Minimum optical phonon frequency, elastic constant C11, mean nearest-neighbour distance and elastic constant C13 of crystals of space group R3m that contain antimony

The following table brings together 8 crystals of space group R3m that contain antimony, with minimum optical phonon frequency, elastic constant C11, mean nearest-neighbour distance and elastic constant C13 for each, as calculated with MACE-MPA-0 in the program MACE 0.3.16.

```
crystal	min. optical phonon at Γ (cm⁻¹)	C11 (GPa)	mean nearest-neighbour distance (Å)	C13 (GPa)
Al4InSb4As	30.34	83.93	2.645	30.59
InB4Sb5	31.47	148.69	2.358	59.97
BiSb7	39.01	67.48	2.944	27.14
GaInSb2	41.21	78.11	2.734	24.81
La2AgIrSb2	43.87	119.10	2.799	52.99
NaSbTeSe	68.10	58.49	3.010	17.96
LuYBiSb	90.82	96.98	3.083	41.76
TiSbO3	132.96	163.29	2.017	57.32
```

Broadly speaking, a higher elastic constant C11 goes hand in hand with a higher elastic constant C13 in this table. The trend does not always hold. GaInSb2 has a higher elastic constant C11 than BiSb7 (78.11 GPa against 67.48 GPa), yet its elastic constant C13 is lower: 24.81 GPa compared with 27.14 GPa. The highest elastic constant C11 in the table belongs to TiSbO3, at 163.29 GPa, while NaSbTeSe sits at the other end with 58.49 GPa.

Calculations of this kind cannot tell whether all of these crystals can actually be made, and some of them exist only on paper.